With HSE06@PBE in GPAW 26.7.0, the minimum direct gap and ionisation energy were calculated for 10 films with (11-20) faces. The table collects the results. The geometries come from an earlier relaxation with LDA.

```
crystal          crystal structure             film  minimum direct gap (eV)  ionisation energy (eV)
CsICl2(11-20)                 R-3m           12.0 Å                      3.5                     6.5
BaCa2Sb2(11-20)              P-3m1            7.6 Å                      1.6                     4.1
MgHgSe2(11-20)                P3m1            8.5 Å                      2.3                     6.3
SiGe3(11-20)                   R3m  7.9 Å, H-capped                      1.8                     4.8
Na2BrCl(11-20)                R-3m           11.9 Å                      5.3                     6.9
LiBSe2(11-20)                 P3m1            7.0 Å                      2.4                     5.3
MgSiO3(11-20)                  R-3            9.4 Å                      5.6                     8.1
LiZnSb(11-20)               P6_3mc            8.7 Å                      1.4                     4.2
Sr2CaF6(11-20)               P-3m1            5.9 Å                      7.3                     8.1
GaInN2(11-20)                 P3m1            5.0 Å                      1.7                     6.1
```

As a tendency, minimum direct gap and ionisation energy rise together. Entries with a larger minimum direct gap generally show a higher ionisation energy. Against this tendency, BaCa2Sb2(11-20) has a larger minimum direct gap than LiZnSb(11-20) (1.6 eV against 1.4 eV) but a lower ionisation energy (4.1 eV against 4.2 eV).